### Surface energy and mean nearest-neighbour distance for a set of films that contain oxygen

This table gives the surface energy and mean nearest-neighbour distance of 17 films that contain oxygen, as obtained from MACE-MPA-0+D3(BJ) calculations carried out in MACE 0.3.16.

| crystal | crystal structure | film | surface energy (J/m²) | mean nearest-neighbour distance (Å) |
|---|---|---|---|---|
| Ga2O3(100) | C2/m | 12.1 Å | 0.7 | 1.88 |
| MgTaNbO6(100) | P4_2nm | 9.5 Å | 1.2 | 1.93 |
| MgZn4O5(110) | I4/mmm | 6.4 Å | 1.1 | 2.13 |
| TaAlO4(100) | C2/m | 17.4 Å | 1.6 | 1.87 |
| SnSiO4(110) | C222_1 | 10.2 Å | 0.5 | 1.70 |
| Nb2O5(100) | C2/m | 13.0 Å | 0.9 | 1.89 |
| Bi4PClO4(010) | C2/m | 5.7 Å | 0.7 | 2.33 |
| HfTiO4(100) | C2 | 4.9 Å | 1.0 | 1.88 |
| LiTaO3(11-20) | R3c | 10.3 Å | 1.5 | 1.90 |
| ZrSiO4(001) | I4_1/a | 7.8 Å | 1.2 | 1.74 |
| SrCaTi2O6(100) | I-42m | 10.9 Å | 1.3 | 1.99 |
| NaGeNO(100) | Pca2_1 | 11.2 Å | 1.2 | 1.89 |
| MgZnO2(10-10) | R-3m | 5.2 Å | 2.0 | 1.95 |
| LaCuO2(10-10) | R-3m | 6.7 Å | 1.4 | 1.90 |
| TiO2(100) | Pbcn | 9.0 Å | 1.5 | 1.84 |
| Ta2O5(110) | C2/c | 9.1 Å | 1.2 | 1.90 |
| Mg3CdO4(010) | Cm | 5.1 Å | 1.4 | 1.97 |

At the two ends of the range in surface energy are MgZnO2(10-10), with 2.0 J/m², and SnSiO4(110), with 0.5 J/m². Knowing the mean nearest-neighbour distance of a crystal in this set tells one little about its surface energy. The mean nearest-neighbour distance hardly distinguishes MgTaNbO6(100) (1.93 Å) from MgZnO2(10-10) (1.95 Å), but the surface energy does: 1.2 J/m² against 2.0 J/m².